### Table of band gap, effective electron mass, formation energy and volume per atom for crystals of space group Amm2 that contain oxygen

This table lists the band gap, effective electron mass, formation energy and volume per atom of 10 crystals of space group Amm2 that contain oxygen, which I calculated with PBEsol in VASP.

```
crystal     band gap (eV)  electron mass (mₑ)  formation energy (eV/atom)  volume per atom (Å³)
ZnCdS2O8             3.14                 0.4                     -1.4369                  11.8
Mg3CdO4              1.71                 0.3                     -2.2386                  13.5
SrZr3Pb2O9           3.13                 0.7                     -2.8344                  14.4
Li4TeSeO8            2.46                 0.7                     -1.4658                  11.4
TaBiSb2O10           0.86                 0.5                     -1.4347                  17.2
SrTi3Pb2O9           1.98                 0.7                     -2.7022                  12.2
CsLuTi2O6            2.42                 1.8                     -2.9560                  12.5
Zr3HfO8              4.08                 0.8                     -3.5676                  11.0
Zr2HfSiO8            3.45                 0.8                     -3.1855                  10.6
TaNb2VO10            1.83                 1.1                     -2.6075                  16.3
```

Crystals with a larger volume per atom mostly have a smaller band gap. Against this tendency, the band gap of SrZr3Pb2O9 (3.13 eV) is larger than that of SrTi3Pb2O9 (1.98 eV), although SrZr3Pb2O9 has a larger volume per atom (14.4 Å³ against 12.2 Å³). The mean band gap comes to 3.55 eV over the 3 crystals that contain zirconium, and to 2.06 eV over all others. In this table Zr3HfO8 reaches the largest band gap, 4.08 eV, while TaBiSb2O10 has the smallest band gap, 0.86 eV. I should point out that these calculations say nothing about whether every crystal listed can actually be made. Some are known only on paper.